Crystals that contain lead: elastic constant C12, Debye temperature and elastic constant C11

Below are the elastic constant C12, Debye temperature and elastic constant C11 of 9 crystals that contain lead, all calculated in GPAW at the r2SCAN level.

```
crystal             C12 (GPa)  elastic Debye temperature (K)  C11 (GPa)
NaPb3 (Cu3Au type)      31.12                            128       50.1
SrPb2 (CdI2 type)       23.82                            145       65.5
PbCl2 (fluorite)        26.27                            169       75.4
Li2TlPb (Heusler)       30.19                            144       39.8
BaPb2 (CdI2 type)       20.50                            143       63.0
Ga2CdPbAs4 (I-42m)      46.97                            253       86.6
CaPb3 (Cu3Au type)      33.30                            146       58.9
Li2CuPb (F-43m)         41.14                            262       68.2
SiPb3 (P-4m2)           25.04                            129       55.3
```

- At the extremes of Debye temperature stand Li2CuPb with 262 K and NaPb3 with 128 K.
- In most pairs of crystals, the one with the higher elastic constant C11 also has the higher Debye temperature.
- SiPb3 goes against this: its elastic constant C11 is higher than that of Li2TlPb (55.3 GPa against 39.8 GPa), yet its Debye temperature is lower (129 K against 144 K).